Calculations with r2SCAN, carried out in the unnamed code, provide the maximum atomic spin moment and gap between filled and empty levels of the 17 tin-doped crystals that contain oxygen listed in the table below.

\begin{tabular}{lrrrr}
\hline
crystal & crystal structure & defect & max. spin moment of an atom (μB) & gap between filled and empty levels (eV) \\
\hline
K2Al2Sb2O7 & P-3m1 & Sn-doped, cell of 26 atoms & 0.105 & 1.072 \\
LiAlO2 & P4\_12\_12 & Sn-doped, cell of 32 atoms & 0.141 & 0.268 \\
Al3GaO6 & R3 & Sn-doped, cell of 40 atoms & 0.150 & 0.342 \\
YAlO3 & R32 & Sn-doped, cell of 40 atoms & 0.150 & 0.611 \\
AlGaBi2O6 & R3 & Sn-doped, cell of 40 atoms & 0.155 & 0.856 \\
Sc2AlGaO6 & R3 & Sn-doped, cell of 40 atoms & 0.156 & 0.595 \\
Y2O3 & C2/m & Sn-doped, cell of 30 atoms & 0.170 & 0.585 \\
Na3VO4 & I-42m & Sn-doped, +2.4\% biaxial strain in the (001) plane, cell of 32 atoms & 0.192 & 0.000 \\
Li2TaNbO6 & R3 & Sn-doped, cell of 40 atoms & 0.199 & 0.000 \\
LiNbO3 & R-3 & Sn-doped, cell of 40 atoms & 0.223 & 0.000 \\
Ca2Nb2O7 & Fd-3m & Sn-doped, cell of 44 atoms & 0.248 & 0.000 \\
YTaO4 & P2/c & Sn-doped, cell of 24 atoms & 0.284 & 0.000 \\
PbSb2S3O3 & Cm & Sn-doped, cell of 27 atoms & 0.307 & 0.535 \\
AuPO4 & C2/c & Sn-doped, cell of 36 atoms & 0.514 & 0.945 \\
Nb2O5 & Pbam & Sn-doped, cell of 28 atoms & 0.639 & 0.948 \\
CaV2O6 & C2/m & Sn-doped, cell of 27 atoms & 0.843 & 1.153 \\
MnAlO3 & P-1 & Sn-doped, cell of 30 atoms & 3.929 & 0.234 \\
\hline
\end{tabular}

Among these crystals, the maximum atomic spin moment is largest for Sn-doped MnAlO3 (3.929 μB) and smallest for Sn-doped K2Al2Sb2O7 (0.105 μB). For the crystals considered here, the gap between filled and empty levels and the maximum atomic spin moment vary largely independently of each other.